# Calculated minimum optical phonon frequency, mean nearest-neighbour distance and maximum zone-centre phonon frequency without LO shift for crystals that contain bismuth

For 19 crystals that contain bismuth, minimum optical phonon frequency, mean nearest-neighbour distance and maximum zone-centre phonon frequency without LO shift were calculated with PET-OMat-S using UPET 0.3.1. The results are tabulated below. The mean atomic mass is derived from the formula rather than computed.

```
crystal              mean atomic mass (u)  min. optical phonon at Γ (cm⁻¹)  mean nearest-neighbour distance (Å)  max. phonon at Γ, no LO shift (cm⁻¹)
CaBi3 (Cu3Au type)                  166.8                             48.6                                3.535                                   127
Au3BiTe4 (C2/m)                     163.8                            -58.6                                2.832                                   160
InAuPdBi (F-43m)                    156.8                            -28.7                                3.058                                    98
LiNd2AgBi4 (P-4m2)                  154.9                             39.3                                3.117                                   312
NbBiTe5 (Pm)                        134.3                            -84.3                                2.708                                   277
NaBiTe2 (P4/mmm)                    121.8                           -112.0                                3.122                                   174
NaBiTe2 (P3m1)                      121.8                             37.3                                2.975                                   165
GaRu2Bi (P2_1)                      120.2                             60.9                                2.601                                   229
Ba2Mn2BiSb3 (Immm)                  119.8                            -74.0                                3.071                                   197
In4BiSb2P (Pmm2)                    117.8                             26.2                                2.794                                   250
InCo3AgBi (P-6m2)                   101.4                            -40.1                                2.608                                   211
Ni4Sn2BiSb (I4/mmm)                 100.4                            -87.8                                2.613                                   203
Ga4BiSbAs2 (Pmm2)                    94.9                             44.1                                2.582                                   224
InBiN2 (R-3m)                        88.0                             24.3                                2.429                                   432
NaBiS2 (P4/mmm)                      74.0                           -189.9                                2.774                                   254
B3BiSbAs (P3m1)                      73.0                             68.8                                2.195                                   659
LaAlBi2O6 (R3)                       68.0                             72.8                                2.090                                   600
SrBi2O6 (P-31m)                      66.8                             81.9                                2.202                                   546
NiBiO3 (P4mm)                        63.1                           -101.2                                2.031                                   619
```

A higher mean atomic mass generally goes with a larger mean nearest-neighbour distance in this set. Au3BiTe4 departs from this. Its mean atomic mass is higher than that of NaBiTe2 (P4/mmm) (163.8 u against 121.8 u), yet its mean nearest-neighbour distance is smaller (2.832 Å against 3.122 Å). Likewise, NbBiTe5 combines a higher mean atomic mass than Ba2Mn2BiSb3 (134.3 u versus 119.8 u) with a smaller mean nearest-neighbour distance (2.708 Å versus 3.071 Å).

The phonon frequencies below include negative values for imaginary modes. These indicate that the structure is not stable in this form.